The band gap, ionisation energy and electron affinity of 11 sheets that contain chlorine were computed with r2SCAN. VASP 6.6.1 was used for all runs, and the table shows the results. These calculations start from structures relaxed with a different method, PBE.

| crystal | band gap (eV) | ionisation energy (eV) | electron affinity (eV) |
|---|---|---|---|
| LiGaCl4 | 3.87 | 8.2 | 4.357 |
| CaCdCl4 | 4.71 | 8.5 | 3.744 |
| LiScCl4 | 3.58 | 8.3 | 4.684 |
| MnCl3 | 0.40 | 6.8 | 6.377 |
| HgSnCl4 | 2.12 | 7.1 | 4.967 |
| PbBrCl | 3.31 | 7.5 | 4.168 |
| Hg2Br3Cl | 3.30 | 7.6 | 4.343 |
| FeCl3 | 1.49 | 8.0 | 6.467 |
| CrCl3 | 2.65 | 7.7 | 4.999 |
| Mg2Br3Cl | 5.71 | 7.8 | 2.074 |
| ScCl3 | 4.41 | 8.6 | 4.182 |

As a tendency, the ionisation energy is higher in crystals whose band gap is larger. Compare PbBrCl with FeCl3. The band gap is 3.31 eV for PbBrCl and 1.49 eV for FeCl3. The ionisation energy is 7.5 eV for PbBrCl and 8.0 eV for FeCl3, so it is lower for the crystal with the larger band gap. Likewise, Mg2Br3Cl and LiScCl4 run against the tendency. For Mg2Br3Cl, the band gap is 5.71 eV and the ionisation energy is 7.8 eV. For LiScCl4, the values are 3.58 eV and 8.3 eV. So Mg2Br3Cl has the larger band gap but the lower ionisation energy. The highest ionisation energy belongs to ScCl3, at 8.6 eV. The lowest belongs to MnCl3, at 6.8 eV.